Here we have 8 crystals of two elements. Their density and Young's modulus were computed with EAM, using LAMMPS. The mean atomic mass simply comes from the formula and is not an output of the calculations.

<table>
<tr><th>crystal</th><th>structure</th><th>density (g/cm³)</th><th>mean atomic mass (u)</th><th>Young's modulus (GPa)</th></tr>
<tr><td>CoPt</td><td>R-3m</td><td>16.337</td><td>127</td><td>184.18</td></tr>
<tr><td>W3Mo4</td><td>C2/m</td><td>14.018</td><td>134</td><td>355.79</td></tr>
<tr><td>PtMo3</td><td>Pm-3n</td><td>12.502</td><td>121</td><td>279.94</td></tr>
<tr><td>WMo6</td><td>R-3</td><td>11.479</td><td>109</td><td>336.00</td></tr>
<tr><td>Ni3Pd5</td><td>Cmm2</td><td>10.798</td><td>89</td><td>129.89</td></tr>
<tr><td>CoAg</td><td>Cmmm</td><td>9.687</td><td>83</td><td>116.99</td></tr>
<tr><td>TiMo3</td><td>P2/m</td><td>8.669</td><td>84</td><td>253.30</td></tr>
<tr><td>Fe4Ni</td><td>R-3m</td><td>8.014</td><td>56</td><td>178.74</td></tr>
</table>

The Young's modulus and the mean atomic mass move in the same direction for most of these crystals, with a higher Young's modulus generally meaning a higher mean atomic mass. The tendency does not hold for WMo6 compared with CoPt. Although the Young's modulus of WMo6 is higher, at 336.00 GPa against 184.18 GPa, its mean atomic mass of 109 u is lower than the 127 u of CoPt. The Young's modulus runs from 116.99 GPa for CoAg up to 355.79 GPa for W3Mo4. Averaged over the 4 crystals that contain molybdenum, the Young's modulus is 306.26 GPa, compared with 152.45 GPa for the rest.